Table of substitution energy and distance to the site's neighbours for point defects in crystals that contain oxygen

The table lists the substitution energy and distance to the site's neighbours of 11 point defects in crystals that contain oxygen, calculated with MACE-MPA-0+D3(BJ) in MACE.

| crystal | crystal structure | defect | substitution energy (eV) | mean distance to neighbours (Å) |
|---|---|---|---|---|
| LiO | P6_3/mmc | Mg-doped, cell of 32 atoms | −0.935 | 1.9972 |
| BaSrZr2O6 | I-42m | Nb-doped, cell of 40 atoms | 2.110 | 2.0383 |
| MgSe2O5 | Pbcn | In-doped, cell of 32 atoms | 0.098 | 2.0649 |
| HgO | Pnma | N-doped, cell of 32 atoms | 3.641 | 2.0822 |
| HfTiO4 | Cm | Nb-doped, cell of 48 atoms | 0.855 | 2.0538 |
| ZrO2 | P2_1/c | Ce-doped, cell of 24 atoms | 0.204 | 2.2811 |
| Ga2O3 | C2/m | Rh-doped, cell of 30 atoms | 3.475 | 2.0544 |
| GaIn3O6 | R3 | Cd-doped, cell of 40 atoms | 2.803 | 2.2768 |
| ZrHfO4 | P-4m2 | Si-doped, cell of 24 atoms | 2.899 | 1.7053 |
| MgSiO3 | Imm2 | Ge-doped, cell of 30 atoms | 3.025 | 1.8909 |
| RbLaTiO4 | I4mm | P-doped, cell of 35 atoms | 6.004 | 2.4118 |

The substitution energy is highest for P-doped RbLaTiO4 and lowest for Mg-doped LiO, at 6.004 eV and −0.935 eV respectively. The data show no systematic dependence of substitution energy on distance to the site's neighbours. The distance to the site's neighbours of In-doped MgSe2O5, 2.0649 Å, is close to that of N-doped HgO, 2.0822 Å. Their substitution energy differs markedly, 0.098 eV against 3.641 eV.

Energies are for neutral defects. Atoms removed or added are exchanged with the pure elements.